## A table of minimum optical phonon frequency, lattice thermal conductivity at 300 K, shear modulus and longitudinal speed of sound for crystals of space group P-43m

Each row of the table below is one of 8 crystals of space group P-43m. The columns give the minimum optical phonon frequency, lattice thermal conductivity at 300 K, shear modulus and longitudinal speed of sound, which we calculated with PBEsol in VASP.

| crystal | min. optical phonon at Γ (cm⁻¹) | lattice thermal conductivity at 300 K (W/(m K)) | shear modulus (GPa) | longitudinal speed of sound (km/s) |
|---|---|---|---|---|
| SiC7 | 521.8 | 286 | 342.35 | 15.35 |
| AlB3N4 | 454.4 | 141 | 242.24 | 13.64 |
| AlGa3P4 | 96.4 | 55 | 51.25 | 6.44 |
| Al3GaP4 | 112.6 | 39 | 47.44 | 7.32 |
| Mg3ZnO4 | 178.7 | 37 | 44.16 | 7.26 |
| AlGa3Sb4 | 48.6 | 31 | 30.60 | 4.23 |
| Al3InAs4 | 66.3 | 24 | 35.50 | 5.20 |
| Al3InSb4 | 46.4 | 17 | 26.34 | 4.31 |

When we sorted the crystals by shear modulus, the lattice thermal conductivity at 300 K mostly rose along with it: where the shear modulus was higher, the lattice thermal conductivity at 300 K was usually higher too. The trend did not hold for every pair. Al3InAs4 had the higher shear modulus (35.50 GPa against 30.60 GPa), yet its lattice thermal conductivity at 300 K (24 W/(m K)) was lower than that of AlGa3Sb4 (31 W/(m K)). Looking down the lattice thermal conductivity at 300 K column, we found the largest value for SiC7 (286 W/(m K)) and the smallest for Al3InSb4 (17 W/(m K)).